### Calculated electron affinity and ionisation energy of single layers

Calculated values of electron affinity and ionisation energy are given below for 14 single layers. All calculations were performed with PBEsol in Quantum ESPRESSO. The geometries used here were obtained from an earlier relaxation with PBE.

| crystal | electron affinity (eV) | ionisation energy (eV) |
|---|---|---|
| CdPbO2 | 2.425 | 3.96 |
| MgO | 1.989 | 5.01 |
| SiC | 2.621 | 5.12 |
| InTe | 4.108 | 5.45 |
| GeSnO2 | 2.580 | 5.47 |
| VSe2 | 5.475 | 5.56 |
| Hf3Se5S | 5.021 | 5.71 |
| HfSeS | 5.060 | 5.85 |
| ZrPtS4 | 5.305 | 6.09 |
| TiSeS | 5.842 | 6.10 |
| SnPbI4 | 4.074 | 6.12 |
| ZrSnS4 | 6.363 | 6.60 |
| TiS2 | 6.117 | 6.78 |
| CdSnCl4 | 3.888 | 6.85 |

The largest electron affinity in the table is found for ZrSnS4 (6.363 eV), the smallest for MgO (1.989 eV). Where the electron affinity is larger, the ionisation energy is usually higher too. One exception is given by VSe2 and CdSnCl4, with values of electron affinity of 5.475 eV and 3.888 eV and values of ionisation energy of 5.56 eV and 6.85 eV. Here the crystal with the larger electron affinity, VSe2, has the lower ionisation energy. A second departure is seen between HfSeS and SnPbI4. The electron affinity is larger for HfSeS (5.060 eV) than for SnPbI4 (4.074 eV), whereas the ionisation energy is lower for HfSeS (5.85 eV) than for SnPbI4 (6.12 eV). Averaged over the 3 crystals that contain oxygen, the electron affinity is 2.331 eV. The remaining crystals average 4.898 eV.